### Table of work function and density of states near the Fermi level for films with (11-20) faces

The calculations covered 11 films with (11-20) faces. They were done in GPAW 26.7.0 with PBE. The table records the work function and density of states near the Fermi level for each. We did not relax the structures here. That had been done earlier with PBEsol.

\begin{tabular}{lrrrr}
\hline
crystal & crystal structure & film & work function (eV) & DOS within 0.2 eV of the Fermi level (states/eV per atom) \\
\hline
HfSn(11-20) & R-3m & 9.6 Å & 3.551 & 0.76 \\
TiVCN(11-20) & R3m & 8.8 Å & 3.772 & 0.42 \\
BaSi2(11-20) & P6/mmm & 4.1 Å & 3.303 & 0.38 \\
ZnCu(11-20) & R-3m & 5.3 Å & 4.253 & 0.31 \\
AuSbTe2(11-20) & R3m & 8.3 Å & 4.718 & 0.58 \\
TiAl(11-20) & WC type & 8.5 Å & 3.403 & 0.90 \\
Ti2C(11-20) & R-3m & 6.1 Å & 3.101 & 1.23 \\
FeCo(11-20) & R-3m & 6.2 Å & 3.521 & 1.17 \\
Si3C(11-20) & – & 8 Å, Si at the surface & 4.579 & 0.29 \\
TaWC(11-20) & P3m1 & 9.2 Å & 3.971 & 0.66 \\
AlAuSn2(11-20) & P-3m1 & 4.5 Å & 4.174 & 0.36 \\
\hline
\end{tabular}

The highest density of states near the Fermi level belonged to Ti2C(11-20). It came to 1.23 states/eV per atom. The lowest belonged to Si3C(11-20), at 0.29 states/eV per atom. Density of states near the Fermi level and work function tended to move in opposite directions. A higher density of states near the Fermi level usually came with a smaller work function. The tendency failed for HfSn(11-20) and BaSi2(11-20). HfSn(11-20) had a higher density of states near the Fermi level (0.76 states/eV per atom against 0.38 states/eV per atom). But its work function of 3.551 eV was larger than the 3.303 eV of BaSi2(11-20). AuSbTe2(11-20) was another exception. Its density of states near the Fermi level was higher than that of AlAuSn2(11-20) (0.58 states/eV per atom against 0.36 states/eV per atom). Yet its work function was larger than that of AlAuSn2(11-20) (4.718 eV against 4.174 eV).